The following table presents calculated values of the band gaps for 9 crystals of space group P-1. The calculations were performed in SIESTA with AM05. Prior to these calculations, the crystal structures were relaxed with PBEsol. The column for the mean atomic mass is derived from the formula of each crystal rather than from the calculations.

| crystal | band gap (eV) | mean atomic mass (u) |
|---|---|---|
| TaVSe5 | 0.00 | 90 |
| RbKAs2F12 | 5.13 | 31 |
| FeCuPt2F12 | 0.00 | 46 |
| TaVS5 | 0.00 | 56 |
| Li2TiZnH8 | 1.18 | 11 |
| CsKAs2F12 | 5.20 | 34 |
| HfTa2Nb2C5 | 0.00 | 79 |
| KTlAs2F12 | 4.68 | 39 |
| TaVO5 | 1.64 | 45 |

- On the whole, the mean atomic mass is lower where the band gap is larger.
- Compared with Li2TiZnH8, CsKAs2F12 has the larger band gap (5.20 eV against 1.18 eV) and nevertheless the higher mean atomic mass (34 u against 11 u), contrary to the tendency.
- The 3 crystals that contain arsenic have a mean band gap of 5.00 eV, against 0.47 eV for the remaining crystals.

As is common for AM05, the calculated band gaps are typically smaller than the measured values. Calculations of this kind do not establish whether all of these crystals can be synthesised, and some of them exist only on paper.